Listed are 13 crystals that contain tellurium with their maximum zone-centre phonon frequency without LO shift, minimum optical phonon frequency and density, all computed at the PET-MAD-S 1.6 level in UPET 0.3.1.

```json
[
  {"crystal": "Zn3Hg3Te5Se", "structure": "P3m1", "max. phonon at Γ, no LO shift (cm⁻¹)": 215, "min. optical phonon at Γ (cm⁻¹)": 18.08, "density (g/cm³)": 6.77},
  {"crystal": "Mg5Te4S", "structure": "R3m", "max. phonon at Γ, no LO shift (cm⁻¹)": 369, "min. optical phonon at Γ (cm⁻¹)": 26.40, "density (g/cm³)": 3.52},
  {"crystal": "V3Cu2TeS6", "structure": "P-62m", "max. phonon at Γ, no LO shift (cm⁻¹)": 474, "min. optical phonon at Γ (cm⁻¹)": -70.31, "density (g/cm³)": 4.95},
  {"crystal": "NaYTeSe", "structure": "R3m", "max. phonon at Γ, no LO shift (cm⁻¹)": 206, "min. optical phonon at Γ (cm⁻¹)": 105.22, "density (g/cm³)": 4.65},
  {"crystal": "TaNbTe8", "structure": "P422", "max. phonon at Γ, no LO shift (cm⁻¹)": 201, "min. optical phonon at Γ (cm⁻¹)": 61.64, "density (g/cm³)": 7.08},
  {"crystal": "Zn2CdHgTe4", "structure": "Cm", "max. phonon at Γ, no LO shift (cm⁻¹)": 175, "min. optical phonon at Γ (cm⁻¹)": 21.73, "density (g/cm³)": 6.23},
  {"crystal": "MgCu2PbTe4", "structure": "I-4", "max. phonon at Γ, no LO shift (cm⁻¹)": 257, "min. optical phonon at Γ (cm⁻¹)": 47.79, "density (g/cm³)": 5.82},
  {"crystal": "GaIn6Te6Se", "structure": "R3m", "max. phonon at Γ, no LO shift (cm⁻¹)": 128, "min. optical phonon at Γ (cm⁻¹)": 22.51, "density (g/cm³)": 6.55},
  {"crystal": "PdTe2", "structure": "CdI2 type", "max. phonon at Γ, no LO shift (cm⁻¹)": 176, "min. optical phonon at Γ (cm⁻¹)": 79.58, "density (g/cm³)": 7.91},
  {"crystal": "MoTeSe", "structure": "Pmn2_1", "max. phonon at Γ, no LO shift (cm⁻¹)": 260, "min. optical phonon at Γ (cm⁻¹)": 106.88, "density (g/cm³)": 7.70},
  {"crystal": "Pb6Te3Se2S", "structure": "C2/m", "max. phonon at Γ, no LO shift (cm⁻¹)": 163, "min. optical phonon at Γ (cm⁻¹)": 28.33, "density (g/cm³)": 7.90},
  {"crystal": "Be5TeS4", "structure": "I-4m2", "max. phonon at Γ, no LO shift (cm⁻¹)": 634, "min. optical phonon at Γ (cm⁻¹)": 95.23, "density (g/cm³)": 3.14},
  {"crystal": "Mg3ZnHg2Te6", "structure": "P3m1", "max. phonon at Γ, no LO shift (cm⁻¹)": 281, "min. optical phonon at Γ (cm⁻¹)": 13.77, "density (g/cm³)": 5.39}
]
```

Crystals with a higher maximum zone-centre phonon frequency without LO shift mostly have a lower density. MoTeSe and Zn2CdHgTe4 run against the tendency. MoTeSe has the higher maximum zone-centre phonon frequency without LO shift, 260 cm⁻¹ against 175 cm⁻¹, yet the higher density, 7.70 g/cm³ against 6.23 g/cm³. In the phonon frequency table, a negative value stands for an imaginary frequency, which indicates that the structure is unstable in this form.